**Crystals that contain tin: density and Fermi velocity**

The table below gives the calculated density and Fermi velocity of 10 crystals that contain tin, obtained with r2SCAN in the unnamed plane-wave code.

| crystal | structure | density (g/cm³) | mean Fermi velocity (×10⁵ m/s) |
|---|---|---|---|
| SiSn | rock salt | 5.50 | 13.06 |
| ZnSnO2 | P-6m2 | 5.91 | 5.36 |
| InSn | CsCl type | 7.19 | 13.46 |
| LiNi2Sn | Heusler | 7.69 | 5.47 |
| ZnNiSn2 | P-3m1 | 7.90 | 9.19 |
| InCu2Sn | P-6m2 | 8.12 | 11.22 |
| SnPb | NiAs type | 8.49 | 10.44 |
| NiSn | CsCl type | 9.29 | 6.18 |
| InAu2Sn | P-6m2 | 11.58 | 10.89 |
| AuSn | P2_1/m | 11.82 | 10.56 |

In this table there is no clear relation between density and Fermi velocity. At the top end, AuSn reaches a density of 11.82 g/cm³, and at the bottom end SiSn has 5.50 g/cm³.